Below are 6 point defects in crystals that contain oxygen. The columns give their maximum atomic spin moment and gap between filled and empty levels. These values come from r2SCAN+D3(BJ)-ATM calculations in the unnamed code. All structures had been relaxed with HSE06 before this step.

```
crystal    crystal structure                      defect  max. spin moment of an atom (μB)  gap between filled and empty levels (eV)
Li7TaO6                   R3  Zn-doped, cell of 28 atoms                               0.1                                     0.864
ZrO2                  Pca2_1  Sb-doped, cell of 48 atoms                               0.2                                     0.607
SnO2                    Pbcn  Cd-doped, cell of 24 atoms                               0.3                                     0.183
BaLa2PdO5             P4/mbm   P-doped, cell of 36 atoms                               0.3                                     0.360
Ba2LaNbO6               C2/m   P-doped, cell of 40 atoms                               0.5                                     0.793
SrZrO3                  Pnma                     8.33% P                               0.5                                     0.714
```

No clear link between the maximum atomic spin moment and the gap between filled and empty levels appears in this table.